Each row of the table belongs to one of 8 elemental crystals and gives elastic constant C44, maximum zone-centre phonon frequency without LO shift, Poisson's ratio and bulk modulus, calculated with SevenNet-0 in SevenNet.

| crystal | C44 (GPa) | max. phonon at Γ, no LO shift (cm⁻¹) | Poisson's ratio | bulk modulus (GPa) |
|---|---|---|---|---|
| C (diamond) | 353 | 1101.51 | 0.22 | 391.8 |
| Ni (hcp) | 70 | 323.79 | 0.33 | 215.8 |
| Fe (hcp) | 93 | 217.47 | 0.32 | 171.9 |
| Si (diamond) | 58 | 416.92 | 0.28 | 98.1 |
| Al (hcp) | 22 | 229.84 | 0.37 | 77.1 |
| Co (hcp) | 68 | 265.39 | 0.17 | 77.0 |
| Ge (diamond) | 10 | 200.50 | 0.38 | 43.1 |
| Sn (diamond) | 13 | 154.81 | 0.35 | 36.8 |

C shows the highest bulk modulus here (391.8 GPa), Sn the lowest (36.8 GPa). On the whole, the crystals with a higher bulk modulus are also those with a higher elastic constant C44, with some exceptions. Against the trend, the elastic constant C44 of Ni (70 GPa) is lower than that of Fe (93 GPa), even though the bulk modulus of Ni is higher, 215.8 GPa against 171.9 GPa.